For 11 crystals of space group P3m1 that contain nitrogen, the table shows band gaps. These are results of vdW-DF-C09 calculations run in SIESTA 5.4.2. The structures used here were relaxed in advance at the PBE level. The column of mean atomic mass needs no calculation, only the formula. Not all of these crystals need be possible to make. Some of them exist only on paper, and calculations like these cannot tell which.

\begin{tabular}{lrr}
\hline
crystal & mean atomic mass (u) & band gap (eV) \\
\hline
AlWN2 & 59.7 & 0.0 \\
Nb2CN & 53.0 & 0.0 \\
ScGaN2 & 35.7 & 2.0 \\
Y3Al2BN6 & 34.6 & 1.7 \\
AlInBN3 & 32.4 & 0.9 \\
Al2Ga3BN6 & 29.8 & 2.7 \\
YAlBN3 & 28.1 & 1.5 \\
Y2Al5BN8 & 27.2 & 1.6 \\
AlGaBN3 & 24.9 & 3.3 \\
Sc3Al2BN6 & 23.6 & 2.7 \\
ScAlBN3 & 20.8 & 2.1 \\
\hline
\end{tabular}

The 8 crystals that contain boron have a mean band gap of 2.1 eV. The others average 0.7 eV. On the whole, the band gap is smaller where the mean atomic mass is higher.

ScGaN2 goes against this. Its mean atomic mass is higher than that of YAlBN3 (35.7 u against 28.1 u), yet its band gap is larger (2.0 eV against 1.5 eV). Likewise for Al2Ga3BN6 and Y2Al5BN8. The mean atomic mass of Al2Ga3BN6 is higher (29.8 u against 27.2 u), but its band gap is larger (2.7 eV against 1.6 eV).